## Results for crystals of space group Pnma: band gap, lattice parameter b and maximum zone-centre phonon frequency without LO shift

For 6 crystals of space group Pnma, the band gap, lattice parameter b and maximum zone-centre phonon frequency without LO shift given here were obtained from calculations with r2SCAN, performed in the unnamed code.

| crystal | band gap (eV) | b (Å) | max. phonon at Γ, no LO shift (cm⁻¹) |
|---|---|---|---|
| TlAgTe | 0.9 | 4.91 | 127.5 |
| TlAgSe | 0.9 | 4.67 | 154.9 |
| PbCl2 | 4.3 | 4.55 | 222.9 |
| TlAgS | 0.7 | 4.40 | 265.8 |
| SnS | 1.2 | 3.95 | 294.4 |
| CaF2 | 8.7 | 3.56 | 426.4 |

Among the crystals in the table, CaF2 has the highest maximum zone-centre phonon frequency without LO shift, at 426.4 cm⁻¹, and TlAgTe has the lowest maximum zone-centre phonon frequency without LO shift, at 127.5 cm⁻¹. The sequence of the crystals by lattice parameter b is the exact reversal of their sequence by maximum zone-centre phonon frequency without LO shift. Among the crystals in the table, 3 contain thallium. Their mean maximum zone-centre phonon frequency without LO shift is 182.7 cm⁻¹, compared with 314.6 cm⁻¹ for the remainder.